**Minimum optical phonon frequency, volume per atom and maximum zone-centre phonon frequency without LO shift of crystals with the Heusler structure**

UPET was used to calculate minimum optical phonon frequency, volume per atom and maximum zone-centre phonon frequency without LO shift at the PET-OMat-S level for 10 crystals with the Heusler structure, and the table reports the values obtained.

| crystal | min. optical phonon at Γ (cm⁻¹) | volume per atom (Å³) | max. phonon at Γ, no LO shift (cm⁻¹) |
|---|---|---|---|
| Li2CuSn | 72 | 15.485 | 368.9 |
| MgCu2Ge | 95 | 14.524 | 257.2 |
| Zr2HfIn | 102 | 22.250 | 166.2 |
| Cu2AgGe | 119 | 14.634 | 165.0 |
| Li2MgTl | 128 | 19.195 | 308.3 |
| MnNi2Ge | 138 | 12.092 | 240.6 |
| MgIr2Ge | 139 | 14.509 | 333.2 |
| V2RuRe | 146 | 13.819 | 242.8 |
| LiRh2As | 171 | 13.030 | 424.5 |
| Al2CoNi | 190 | 11.867 | 340.1 |

A higher minimum optical phonon frequency is mostly accompanied by a smaller volume per atom. Compare Li2MgTl (minimum optical phonon frequency 128 cm⁻¹, volume per atom 19.195 Å³) with MgCu2Ge (minimum optical phonon frequency 95 cm⁻¹, volume per atom 14.524 Å³). Here the crystal with the higher minimum optical phonon frequency has the larger volume per atom. The largest volume per atom in the table belongs to Zr2HfIn (22.250 Å³), the smallest to Al2CoNi (11.867 Å³).